In the following table, 8 crystals of space group Pnc2 are compared by their density and lattice parameter a, as calculated with PBEsol in the unnamed plane-wave code. The mean atomic mass is not a calculated result but follows directly from the chemical formula.

| crystal | mean atomic mass (u) | density (g/cm³) | a (Å) |
|---|---|---|---|
| TiVO4 | 27.1 | 4.58 | 4.850 |
| ZrTiO4 | 33.8 | 5.01 | 5.003 |
| TaVO4 | 49.3 | 7.63 | 5.007 |
| TiTaO4 | 48.8 | 7.37 | 5.042 |
| NbMnC | 53.3 | 7.63 | 5.100 |
| ZrHfO4 | 55.6 | 7.56 | 5.202 |
| HfSnO4 | 60.2 | 8.30 | 5.210 |
| Y4S3O3 | 50.0 | 4.09 | 7.132 |

Among these crystals, Y4S3O3 shows the largest lattice parameter a (7.132 Å), while TiVO4 shows the smallest (4.850 Å). Crystals with a higher mean atomic mass generally have a larger lattice parameter a as well. Compared with Y4S3O3, ZrHfO4 has a higher mean atomic mass (55.6 u versus 50.0 u) but a smaller lattice parameter a (5.202 Å versus 7.132 Å), contrary to the general pattern. Although the mean atomic mass of TaVO4 (49.3 u) is close to that of Y4S3O3 (50.0 u), the two crystals differ markedly in lattice parameter a, with 5.007 Å and 7.132 Å.